We calculated the band gap on the k-point mesh and maximum atomic spin moment of 9 crystals of space group P-3m1 with r2SCAN, using VASP 6.6.1. The results are collected in the table. We did not relax the structures again. They had been relaxed earlier with PBE+U. Zero stands for any gap under 0.1 eV. We did not compute the mean atomic mass. It was obtained from the chemical formula.

```
crystal,gap on the k-point mesh (eV),max. spin moment of an atom (μB),mean atomic mass (u)
K3V2CrO8,2.3,2.79,29
K3NaMn2F8,3.0,4.53,29
Li6Ti2CrF18,0.9,1.96,20
CsFeS2O8,1.7,4.21,32
Sr3Ta2NiO9,3.1,1.70,55
Sr3Nb2NiO9,2.5,1.69,43
Rb2K2V5O12,0.2,2.18,33
Rb3VMn2O8,0.0,2.56,39
Sr3V2NiO9,1.4,1.66,38
```

The band gap on the k-point mesh did not follow the mean atomic mass in any clear way here.